Distance to the site's neighbours and change in volume per atom in point defects in crystals that contain lead

Below are 8 point defects in crystals that contain lead. For each, the table gives distance to the site's neighbours and change in volume per atom, calculated with PBEsol in VASP.

| crystal | crystal structure | defect | mean distance to neighbours (Å) | change in volume (%) |
|---|---|---|---|---|
| PbS2 | Ibam | Sb-doped, +1% biaxial strain in the (100) plane, cell of 24 atoms | 2.9575 | −0.2 |
| Cs2PbO3 | Cmcm | 16.7% N | 2.1264 | 1.4 |
| PbSe | I4/mmm | 12.5% Au, +1% biaxial strain in the (001) plane | 2.9892 | −2.7 |
| MgSn2Pb3Se6 | P3m1 | 16.7% Sb | 2.8980 | −0.6 |
| Pb4TeSe2S | Pmmm | P-doped, cell of 32 atoms | 2.9143 | −0.6 |
| Pb5Se2S3 | R-3m | 5% Ag | 2.8351 | −2.0 |
| InCo3PbS2 | R-3m | Ga-doped, cell of 28 atoms | 2.6042 | −1.2 |
| La3In8Pb | Pmmm | 6.25% Cd | 3.3144 | −0.2 |

Distance to the site's neighbours spans from 2.1264 Å for Cs2PbO3 with 16.7% N to 3.3144 Å for La3In8Pb with 6.25% Cd. So La3In8Pb with 6.25% Cd has the largest distance to the site's neighbours and Cs2PbO3 with 16.7% N the smallest distance to the site's neighbours. In this table, change in volume per atom and distance to the site's neighbours show no clear relation.